**The band gap and volume per atom of selected crystals of space group P3m1, as calculated**

What follows is a table of band gap and volume per atom for 14 crystals of space group P3m1, computed with VASP at the LAK level. The column with the mean atomic mass is taken from the formula of each crystal rather than from the calculations.

```
crystal,band gap (eV),volume per atom (Å³),mean atomic mass (u)
AlBPN,2.016,11.6,20.7
AlAgTe2,0.440,28.4,97.5
ScBiO3,2.065,13.8,60.4
AlBSbN,0.000,14.9,43.4
NbSiC2,0.000,12.4,36.3
Hg2SeS,0.000,29.6,128.1
Hg2TeSe,0.000,34.8,151.9
ScGaInN3,2.309,11.4,45.3
AlBAsN,1.021,12.6,31.7
Zr2HfCN2,0.000,12.5,66.8
Al5BAs6,0.668,22.1,49.6
In3BN4,0.512,13.8,51.4
VSiC2,0.000,11.1,25.8
LuYO3,4.846,13.5,62.4
```

Across the table, crystals with a higher mean atomic mass tend to have a larger volume per atom as well, although the trend is not strict. One departure from this trend is Zr2HfCN2: its mean atomic mass of 66.8 u is higher than that of AlBSbN (43.4 u), yet its volume per atom, 12.5 Å³, is smaller than the 14.9 Å³ of AlBSbN. The same kind of departure appears when ScGaInN3 is compared with AlBAsN. The mean atomic mass of ScGaInN3 is higher, at 45.3 u versus 31.7 u, while its volume per atom is smaller, at 11.4 Å³ versus 12.6 Å³. Of all entries, Hg2TeSe has the largest volume per atom, at 34.8 Å³, while VSiC2 has the smallest volume per atom, at 11.1 Å³. The 6 crystals that contain nitrogen have a mean volume per atom of 12.8 Å³, compared with 20.7 Å³ for the rest.